Below are 14 crystals that contain gold. Their volume per atom and density were computed at the CHGNet 0.3.0 level with the chgnet package. The mean atomic mass is not a calculated result. It follows directly from the chemical formula.

```json
[
  {"crystal": "Ca2AuAs", "structure": "Heusler", "volume per atom (Å³)": 24.290, "density (g/cm³)": 6.02, "mean atomic mass (u)": 88.01},
  {"crystal": "Au2BiAsO8", "structure": "C2", "volume per atom (Å³)": 16.937, "density (g/cm³)": 6.58, "mean atomic mass (u)": 67.15},
  {"crystal": "AuSbSeS", "structure": "Amm2", "volume per atom (Å³)": 22.507, "density (g/cm³)": 7.93, "mean atomic mass (u)": 107.44},
  {"crystal": "AuSn2", "structure": "fluorite", "volume per atom (Å³)": 26.387, "density (g/cm³)": 9.11, "mean atomic mass (u)": 144.80},
  {"crystal": "Ga2InAu2", "structure": "P6_3/mmc", "volume per atom (Å³)": 21.131, "density (g/cm³)": 10.19, "mean atomic mass (u)": 129.64},
  {"crystal": "GdInAu", "structure": "P-62m", "volume per atom (Å³)": 23.927, "density (g/cm³)": 10.85, "mean atomic mass (u)": 156.35},
  {"crystal": "LaAu2", "structure": "P6/mmm", "volume per atom (Å³)": 24.622, "density (g/cm³)": 11.98, "mean atomic mass (u)": 177.62},
  {"crystal": "CaAu5", "structure": "F-43m", "volume per atom (Å³)": 20.392, "density (g/cm³)": 13.91, "mean atomic mass (u)": 170.82},
  {"crystal": "NiAu", "structure": "C2/m", "volume per atom (Å³)": 14.498, "density (g/cm³)": 14.64, "mean atomic mass (u)": 127.83},
  {"crystal": "AuPd", "structure": "R-3m", "volume per atom (Å³)": 16.743, "density (g/cm³)": 15.04, "mean atomic mass (u)": 151.69},
  {"crystal": "Au5Sn", "structure": "R32", "volume per atom (Å³)": 19.091, "density (g/cm³)": 16.00, "mean atomic mass (u)": 183.93},
  {"crystal": "CuAu3", "structure": "Cu3Au type", "volume per atom (Å³)": 16.648, "density (g/cm³)": 16.32, "mean atomic mass (u)": 163.61},
  {"crystal": "AuPt", "structure": "P4/mmm", "volume per atom (Å³)": 16.926, "density (g/cm³)": 19.23, "mean atomic mass (u)": 196.03},
  {"crystal": "AuPt", "structure": "R-3m", "volume per atom (Å³)": 16.876, "density (g/cm³)": 19.29, "mean atomic mass (u)": 196.03}
]
```

A tendency appears when we sort by the density. As the density becomes higher, the volume per atom mostly becomes smaller. LaAu2 and Au2BiAsO8 run against this tendency. Although LaAu2 has the higher density (11.98 g/cm³, compared with 6.58 g/cm³ for Au2BiAsO8), its volume per atom of 24.622 Å³ is larger than the 16.937 Å³ of Au2BiAsO8. Here LaAu2 has more volume per atom than Au2BiAsO8. One might therefore expect LaAu2 to be less dense. But its atoms weigh 177.62 u on average, against 67.15 u for Au2BiAsO8. The extra mass more than offsets the extra volume. For AuSn2 the volume per atom is 26.387 Å³, the largest value in the table. For NiAu it is 14.498 Å³, the smallest value.